A table of band gaps for crystals of space group P3m1

For this part of the report we calculated the band gaps of 7 crystals of space group P3m1 using PBEsol in Elk, and the results are collected in the table. Before these calculations, the crystal structures had been relaxed with r2SCAN. We did not need any calculation for the mean atomic mass, because it comes straight from the formula.

| crystal | mean atomic mass (u) | band gap (eV) |
|---|---|---|
| GaAlAs2 | 62 | 0.696 |
| HfTaMoC3 | 82 | 0.000 |
| ScAlN2 | 25 | 3.145 |
| BeCdHgSe3 | 93 | 0.146 |
| AlInP2 | 51 | 1.367 |
| AlGa2SbAs2 | 73 | 0.000 |
| Al3SbAsP | 51 | 0.453 |

In general, the mean atomic mass goes down as the band gap goes up, although not in every case. One case that goes against this is BeCdHgSe3 compared with AlGa2SbAs2. With a band gap of 0.146 eV against 0.000 eV, BeCdHgSe3 has the larger band gap, but its mean atomic mass of 93 u is higher than the 73 u of AlGa2SbAs2.